Table of formation energy, band gap and volume per atom for crystals that contain sulfur

The values of formation energy, band gap and volume per atom shown here for 9 crystals that contain sulfur come from PBE calculations carried out in VASP 6.6.1. No calculation is needed for the mean atomic mass, which is fixed by the chemical formula.

```json
[
  {"crystal": "HfPbSO2 (P4/mmm)", "formation energy (eV/atom)": -2.02, "band gap (eV)": 1.475, "mean atomic mass (u)": 89.9, "volume per atom (Å³)": 17.67},
  {"crystal": "Mg2SO (P4/mmm)", "formation energy (eV/atom)": -1.72, "band gap (eV)": 3.051, "mean atomic mass (u)": 24.2, "volume per atom (Å³)": 14.11},
  {"crystal": "SnPbSO2 (Amm2)", "formation energy (eV/atom)": -0.87, "band gap (eV)": 0.000, "mean atomic mass (u)": 78.0, "volume per atom (Å³)": 17.64},
  {"crystal": "VCr4CuS8 (F-43m)", "formation energy (eV/atom)": -0.67, "band gap (eV)": 0.388, "mean atomic mass (u)": 41.4, "volume per atom (Å³)": 17.66},
  {"crystal": "SrSiGe2S5 (Cm)", "formation energy (eV/atom)": -0.61, "band gap (eV)": 0.855, "mean atomic mass (u)": 46.8, "volume per atom (Å³)": 22.90},
  {"crystal": "NbPtSe2S2 (Imm2)", "formation energy (eV/atom)": -0.56, "band gap (eV)": 0.000, "mean atomic mass (u)": 85.0, "volume per atom (Å³)": 21.60},
  {"crystal": "Ta3NbS10 (P4mm)", "formation energy (eV/atom)": -0.52, "band gap (eV)": 0.000, "mean atomic mass (u)": 68.3, "volume per atom (Å³)": 34.41},
  {"crystal": "Sn5SeS4 (Immm)", "formation energy (eV/atom)": -0.40, "band gap (eV)": 0.000, "mean atomic mass (u)": 80.1, "volume per atom (Å³)": 25.54},
  {"crystal": "ZnHg2SeS2 (P3m1)", "formation energy (eV/atom)": -0.31, "band gap (eV)": 0.000, "mean atomic mass (u)": 101.6, "volume per atom (Å³)": 25.83}
]
```

- Of all the entries, Ta3NbS10 comes out with the largest volume per atom (34.41 Å³) and Mg2SO with the smallest volume per atom (14.11 Å³).
- Crystals with a higher formation energy mostly show a larger volume per atom as well, with some exceptions.
- This does not hold for SnPbSO2 and HfPbSO2. The formation energy of SnPbSO2 is higher (-0.87 eV/atom against -2.02 eV/atom), but its volume per atom of 17.64 Å³ is smaller than the 17.67 Å³ of HfPbSO2.
- Taking only the 3 crystals that contain oxygen, the mean volume per atom is 16.47 Å³. For the others it is 24.66 Å³.